## Degree of spin polarisation near the Fermi level and density of states near the Fermi level for a set of crystals that contain tellurium

The table lists degree of spin polarisation near the Fermi level and density of states near the Fermi level for 9 crystals that contain tellurium. All values were calculated with PBEsol in the unnamed plane-wave code.

| crystal | structure | degree of spin polarisation (%) | DOS within 0.2 eV of the Fermi level (states/eV per atom) |
|---|---|---|---|
| Fe2Cu2Te3S | C2 | 19 | 0.81 |
| VTe2 | CdI2 type | 1 | 0.74 |
| CrTe | NiAs type | 43 | 0.73 |
| MnPtTe2 | Pmma | 17 | 0.70 |
| NaCoTeO | R3m | 51 | 0.69 |
| Sr2CoTeO6 | I4/m | 100 | 0.58 |
| SrReTeO6 | P312 | 95 | 0.43 |
| Mn2Cd3Te5 | R-3m | 10 | 0.41 |
| Mn2GaAgTe4 | I-42m | 12 | 0.20 |

No clear trend links density of states near the Fermi level to degree of spin polarisation near the Fermi level in this set. Fe2Cu2Te3S and Mn2GaAgTe4 mark the two ends of the range in density of states near the Fermi level, with 0.81 states/eV per atom and 0.20 states/eV per atom.